For each of 14 crystals that contain antimony, the table gives mean nearest-neighbour distance, formation energy and density. These are PBE+D3(BJ) results obtained with VASP 6.6.1.

| crystal | structure | mean nearest-neighbour distance (Å) | formation energy (eV/atom) | density (g/cm³) |
|---|---|---|---|---|
| Mg2SbBr | R3m | 2.722 | −0.564 | 3.295 |
| Si3Sb2O9 | P6_3/m | 1.686 | −2.319 | 4.109 |
| VSbI4Cl4 | Pmmm | 2.559 | −0.791 | 4.517 |
| Sb8Se3S9 | Pm | 2.567 | −0.354 | 5.161 |
| Ga2SbAs | R3m | 2.511 | −0.174 | 5.399 |
| Sc2Sb2Te3Se3 | Pm | 2.842 | −0.732 | 6.242 |
| InSb3Te3Se3 | R3m | 2.909 | −0.219 | 6.428 |
| CuSbTe2 | Pnma | 2.620 | −0.016 | 6.543 |
| InSb3Te5Se | Cm | 2.842 | −0.123 | 6.596 |
| PbSb2O6 | R3 | 2.065 | −1.241 | 6.872 |
| BiSb3Te6 | R3m | 3.049 | −0.151 | 6.955 |
| NbSbI | R3m | 2.845 | −0.126 | 7.166 |
| TaSbBr | P3m1 | 2.755 | −0.243 | 9.256 |
| Tl2BiSb | P4/mmm | 3.345 | 0.013 | 10.393 |

Mean nearest-neighbour distance: maximum 3.345 Å (Tl2BiSb), minimum 1.686 Å (Si3Sb2O9). In most cases, the larger the mean nearest-neighbour distance, the higher the formation energy. One exception: Sc2Sb2Te3Se3, with mean nearest-neighbour distance 2.842 Å, has a formation energy of −0.732 eV/atom, while Ga2SbAs, with mean nearest-neighbour distance 2.511 Å, has −0.174 eV/atom. So Sc2Sb2Te3Se3 has the larger mean nearest-neighbour distance but its formation energy is lower. InSb3Te3Se3 and CuSbTe2 form another exception: InSb3Te3Se3 has the larger mean nearest-neighbour distance (2.909 Å against 2.620 Å), yet its formation energy is lower (−0.219 eV/atom against −0.016 eV/atom).